Minimum optical phonon frequency, elastic constant C12 and density of crystals that contain tin

Below are the minimum optical phonon frequency, elastic constant C12 and density of 10 crystals that contain tin. We calculated them with PET-OMat-S, using UPET.

```
crystal,min. optical phonon at Γ (cm⁻¹),C12 (GPa),density (g/cm³)
InCu9Sn2 (P-6m2),27,77.0,8.239
Zn2SnAsP (P4mm),32,21.0,5.083
Ti4Sn2CN (P-3m1),73,71.9,6.372
CoNiSn2 (P4/mmm),55,90.9,9.238
V3Mn3Sn2 (P-6m2),96,77.4,7.927
Si11Sn (R3),87,48.6,2.757
InCuSn (P3m1),56,44.7,7.523
Ni4CuPdSn2 (R-3m),75,126.9,9.706
Mg4SnTeSe4 (R3m),48,32.2,4.688
Si5Sn2 (R3m),38,36.9,3.662
```

The elastic constant C12 ranges from 21.0 GPa for Zn2SnAsP to 126.9 GPa for Ni4CuPdSn2. Here elastic constant C12 and density mostly rise together. A higher elastic constant C12 usually comes with a higher density. Compare Si11Sn and Zn2SnAsP. Si11Sn has the higher elastic constant C12, 48.6 GPa against 21.0 GPa. But its density, 2.757 g/cm³, is lower than the 5.083 g/cm³ of Zn2SnAsP.